**Data for crystals that contain gallium: minimum optical phonon frequency and maximum zone-centre phonon frequency without LO shift**

Listed here are the minimum optical phonon frequency and maximum zone-centre phonon frequency without LO shift of 13 crystals that contain gallium, each value calculated with PBEsol in VASP.

| crystal | structure | min. optical phonon at Γ (cm⁻¹) | max. phonon at Γ, no LO shift (cm⁻¹) |
|---|---|---|---|
| Al2GaSb3 | Imm2 | 57.4 | 313.4 |
| GaCuSeO | P3m1 | -45.1 | 342.6 |
| AlGaCO | P6_3mc | 75.5 | 826.2 |
| GaIn3SbAs3 | Pmm2 | 39.6 | 228.7 |
| TaGaCd2P4 | Pmm2 | 34.7 | 397.8 |
| Ga2Ru | Fddd | 79.2 | 293.8 |
| YGaO3 | C2/m | -48.2 | 698.9 |
| GaSb | P4/mmm | 31.7 | 103.8 |
| AlGa3InAs5 | Imm2 | 46.6 | 368.5 |
| Ga3InSb4 | Amm2 | 30.3 | 211.6 |
| Ga3InN4 | P3m1 | 76.1 | 705.0 |
| Ga4Sb3P | P-4m2 | 43.3 | 309.4 |
| Ga2In3As2P3 | Imm2 | 41.8 | 338.2 |

In this table the highest maximum zone-centre phonon frequency without LO shift belongs to AlGaCO, with 826.2 cm⁻¹, and the lowest maximum zone-centre phonon frequency without LO shift to GaSb, with 103.8 cm⁻¹. In these data the maximum zone-centre phonon frequency without LO shift shows no clear dependence on the minimum optical phonon frequency. The 3 crystals that contain oxygen have a mean maximum zone-centre phonon frequency without LO shift of 622.6 cm⁻¹, the others one of 327.0 cm⁻¹. A negative value among the phonon frequencies below marks an imaginary frequency, and a structure with such a mode is not stable in this form.